The table lists change in volume per atom and distance to the site's neighbours for 6 cobalt-doped crystals that contain boron, calculated with PBE in VASP.

```
crystal	crystal structure	defect	change in volume (%)	mean distance to neighbours (Å)
YFe3B4O12	R32	Co-doped, cell of 40 atoms	-1.74	1.94
LaAl2Ru2B	P4/mmm	Co-doped, cell of 24 atoms	-1.14	2.05
FeNiB2	Amm2	Co-doped, cell of 24 atoms	-0.47	2.11
FeB4	Pnnm	Co-doped, cell of 40 atoms	0.05	2.15
MnB2	P6/mmm	Co-doped, cell of 24 atoms	-0.47	2.25
ScBSe3	I-4m2	Co-doped, −1.5% biaxial strain in the (001) plane, cell of 25 atoms	1.05	2.36
```

The distance to the site's neighbours and the change in volume per atom tend to rise together, with some exceptions. The comparison between Co-doped MnB2 and Co-doped FeB4 breaks the pattern. The distance to the site's neighbours is 2.25 Å for Co-doped MnB2 and 2.15 Å for Co-doped FeB4, but the change in volume per atom of Co-doped MnB2, -0.47 %, is smaller than the 0.05 % found for Co-doped FeB4.